**Minimum direct gap, volume per atom, density and effective electron mass across a set of crystals that contain tin**

The table lists minimum direct gap, volume per atom, density and effective electron mass for 13 crystals that contain tin, all calculated with LDA+U in SIESTA.

```
crystal            minimum direct gap (eV)  volume per atom (Å³)  density (g/cm³)  electron mass (mₑ)
HfMn2SnO6 (R3)                         2.1                  11.6             7.18               0.355
TiGeSn2O8 (Cmm2)                       1.9                  11.0             6.11               0.302
Li8GeSnO8 (Amm2)                       3.2                   9.8             3.52               0.587
Li8SnPbO8 (Amm2)                       1.8                  10.5             4.50               0.535
Li8ZrSnO8 (Amm2)                       3.2                  10.3             3.54               0.714
HfTiSn2O8 (P-1)                        2.2                  11.7             7.00               0.662
Sr2TiSnO6 (I4/m)                       3.1                  12.4             5.88               0.539
TiSnPb2O6 (Fm-3m)                      2.6                  12.7             8.89               0.285
HfGeSn2O8 (Cmm2)                       1.6                  11.5             7.44               0.264
SrTiSnPbO6 (Pmmm)                      2.6                  12.6             7.35               0.398
Ba3ZrSn2O9 (Cmmm)                      2.4                  14.0             6.97               0.306
Li8SiSnO8 (Amm2)                       3.4                   9.5             3.21               0.669
Ca3Ti2SnO9 (Cmmm)                      3.1                  11.8             4.48               1.181
```

Of the crystals in the table, Ba3ZrSn2O9 has the largest volume per atom, 14.0 Å³, and Li8SiSnO8 the smallest volume per atom, 9.5 Å³. The density and the volume per atom tend to rise together: a crystal whose density is higher usually has a larger volume per atom.

HfGeSn2O8 runs against this: its density is higher than that of Sr2TiSnO6 (7.44 g/cm³ against 5.88 g/cm³), yet its volume per atom, 11.5 Å³, is smaller than the 12.4 Å³ of Sr2TiSnO6. Formula used: density = mean atomic mass / volume per atom, times 1.6605 to convert from u/Å³ to g/cm³. The 4 crystals that contain lithium have a mean volume per atom of 10.0 Å³, the others one of 12.1 Å³.